### The mean nearest-neighbour distance and band gap of crystals that contain oxygen compared

Consider the 10 crystals that contain oxygen in the table below, whose mean nearest-neighbour distance and band gap have been obtained from WC calculations run in SIESTA. Only the mean atomic mass does not stem from the calculations, since the formula already determines it.

```
crystal	structure	mean nearest-neighbour distance (Å)	band gap (eV)	mean atomic mass (u)
LiO	P-6m2	1.806	1.5	11.5
CaSiO3	cubic perovskite	1.942	3.7	23.2
NaTi2BiO6	P4/mmm	2.080	1.9	42.4
ZnGeO2	Pmc2_1	1.905	2.0	42.5
Rb3TaO8	I-42m	1.869	3.1	47.1
Nb2Cd2O7	Fd-3m	2.046	1.9	47.5
LuScO3	C2/m	2.069	3.8	53.6
HfTiCd2O6	R3	2.027	2.2	54.7
Ca2Pt3O8	R-3m	2.070	0.9	61.0
K5AuI2O2	Pbam	2.659	2.1	67.8
```

The mean nearest-neighbour distance does not follow the band gap in any obvious way here.

With WC, calculated band gaps usually come out smaller than the measured values.